This table holds the mean nearest-neighbour distance and band gap that I calculated for 9 crystals that contain sodium. The calculations were done with r2SCAN in GPAW 26.7.0.

```
crystal,structure,mean nearest-neighbour distance (Å),band gap (eV)
NaBiS2,P4/mmm,2.7645,0.00
Na2AuSn,F-43m,3.0251,0.00
NaPb,CsCl type,3.2857,0.00
NaLi2Sb,P6_3mc,2.8694,1.21
NaMgSb,P6_3mc,2.9036,1.29
NaCdCl3,cubic perovskite,2.7935,2.57
NaTaO3,Fd-3m,2.1072,3.22
Na2HCl,R-3m,2.5901,4.62
Na2LiScF6,Fm-3m,2.1369,7.10
```

Sorting by mean nearest-neighbour distance shows a tendency: the crystals with a larger mean nearest-neighbour distance mostly have a smaller band gap. An exception is NaMgSb: its mean nearest-neighbour distance (2.9036 Å) is larger than that of NaBiS2 (2.7645 Å), yet its band gap (1.29 eV) is larger than that of NaBiS2 (0.00 eV). NaTaO3 and Na2LiScF6 have nearly the same mean nearest-neighbour distance (2.1072 Å and 2.1369 Å), but clearly different band gaps: 3.22 eV and 7.10 eV.